Here we collect the longitudinal speed of sound, minimum optical phonon frequency and density of 14 crystals that contain iron. The values come from calculations with MACE-MPA-0, run in MACE 0.3.16.

```
crystal              longitudinal speed of sound (km/s)  min. optical phonon at Γ (cm⁻¹)  density (g/cm³)
FeMoP2 (P-3m1)                                    7.155                              163             6.92
Cr2Fe2C (P4/mmm)                                  6.821                              −26             7.11
FeSeS (Pmn2_1)                                    6.487                              132             6.24
FeCoNi6 (P4/mmm)                                  6.376                              148             8.75
MnFeCo2 (P4/mmm)                                  6.272                              181             8.10
MnFe4Ni11 (Cm)                                    6.106                               76             8.49
Fe5Ni4Pt (Pmmm)                                   5.482                               50             9.81
FeNiPdPt (Pmmm)                                   4.912                              115            12.61
FeCo2Pd (P2_1/m)                                  4.877                               90             9.28
MnFe3NiPt3 (P2/m)                                 4.869                               43            13.14
FeCoPt (Imm2)                                     4.864                              130            13.03
TaFe2 (cubic Laves)                               4.776                              129            12.25
FeAgAs (P4/nmm)                                   4.160                               68             8.56
FePtSiGe (P2_1)                                   3.958                               66            10.43
```

FeMoP2 has the highest longitudinal speed of sound in the table, 7.155 km/s. FePtSiGe has the lowest, 3.958 km/s. There is an inverse trend between the density and the longitudinal speed of sound. Crystals with a higher density mostly show a lower longitudinal speed of sound. FeNiPdPt and FeAgAs break the pattern. The density is 12.61 g/cm³ for FeNiPdPt and 8.56 g/cm³ for FeAgAs. The longitudinal speed of sound is 4.912 km/s for FeNiPdPt and 4.160 km/s for FeAgAs, so that of FeNiPdPt is higher. MnFe3NiPt3 and FePtSiGe are another exception. MnFe3NiPt3 has the higher density, with 13.14 g/cm³ against 10.43 g/cm³. Yet its longitudinal speed of sound is higher than that of FePtSiGe, with 4.869 km/s against 3.958 km/s. Crystals that contain platinum number 5. On average their longitudinal speed of sound is 4.817 km/s, against 5.892 km/s for the others. Imaginary phonon frequencies appear in the table with a minus sign. Their presence means this form of the structure is not stable. Whether every crystal here can be made is not shown by these calculations. Some have only been described on paper.